The table lists the work function and density of states near the Fermi level of 12 films with (11-20) faces. All values were calculated with LDA in VASP. The calculations used structures relaxed earlier with PBE.

| crystal | crystal structure | film | work function (eV) | DOS within 0.2 eV of the Fermi level (states/eV per atom) |
|---|---|---|---|---|
| TaNbC(11-20) | P3m1 | 7.8 Å | 3.80 | 0.64 |
| HfMoN2(11-20) | P-6m2 | 3.6 Å | 3.56 | 0.68 |
| WN(11-20) | WC type | 8.6 Å | 4.80 | 0.56 |
| ZrTiN2(11-20) | P-6m2 | 4.6 Å | 3.71 | 0.68 |
| NbP(11-20) | WC type | 11.6 Å | 4.33 | 0.55 |
| AlAg(11-20) | R-3m | 10.4 Å | 4.51 | 0.39 |
| Mg2Sn2As3(11-20) | R3m | 6.1 Å | 4.51 | 0.27 |
| IrRu(11-20) | WC type | 9.6 Å | 5.10 | 1.44 |
| Al3Cu(11-20) | R-3m | 8.5 Å | 4.17 | 0.33 |
| Pb2PF(11-20) | R-3m | 6.2 Å | 4.53 | 0.29 |
| TiAl(11-20) | WC type | 5.8 Å | 3.68 | 0.78 |
| BaSi2(11-20) | CdI2 type | 10.2 Å | 3.28 | 0.33 |

The work functions and the densities of states near the Fermi level of these crystals appear unrelated. IrRu(11-20) has the largest work function of the table, 5.10 eV. BaSi2(11-20) has the smallest, 3.28 eV.